The 7 crystals that contain germanium in the table come with their net spin moment per atom and volume per atom. These are PBE+U results from VASP 6.6.1.

| crystal | net moment per atom (μB) | volume per atom (Å³) |
|---|---|---|
| Cr2FeGe2O8 (P2_1/c) | 0.2 | 11.7 |
| YVGeO5 (P-1) | 0.2 | 12.3 |
| Eu4SiGeS8 (Pmc2_1) | 2.0 | 25.1 |
| EuRe4Ge2 (Pnnm) | 1.0 | 17.9 |
| Ba2NiGe2O7 (P2_12_12) | 0.2 | 16.7 |
| MnFe6Ge2O9 (I4/mmm) | 0.3 | 14.2 |
| VAgGeO5 (C2/c) | 0.0 | 12.3 |

The net spin moment per atom ranges from 0.0 μB for VAgGeO5 to 2.0 μB for Eu4SiGeS8. Where the net spin moment per atom is larger, the volume per atom is usually larger too. Cr2FeGe2O8 breaks the pattern when set beside VAgGeO5. Its net spin moment per atom is larger (0.2 μB against 0.0 μB). Its volume per atom, however, is smaller (11.7 Å³ against 12.3 Å³).